Values of band gaps for 7 crystals that contain germanium. They were calculated in FLEUR MaX-R8.1 with WC. Structures were relaxed with PBE before these calculations. The mean atomic mass is not a calculated result. It follows from the formula.

| crystal | structure | band gap (eV) | mean atomic mass (u) |
|---|---|---|---|
| SiGeO4 | Cmmm | 2.648 | 27.45 |
| HfGeO4 | P-4m2 | 0.923 | 52.52 |
| Ti2PdPtSiGe | Pmm2 | 0.810 | 82.99 |
| GeTe | rock salt | 0.372 | 100.11 |
| WGe2 | I4/mmm | 0.000 | 109.70 |
| Co2Pd2Si3Ge | Pm | 0.000 | 60.95 |
| Ge3Sn | R3m | 0.000 | 84.15 |

A higher mean atomic mass mostly goes with a smaller band gap in this table. GeTe goes against this: its mean atomic mass is higher than that of Co2Pd2Si3Ge (100.11 u against 60.95 u), yet its band gap is larger (0.372 eV against 0.000 eV). The 3 crystals that contain silicon have a mean band gap of 1.153 eV. The others have a mean band gap of 0.324 eV.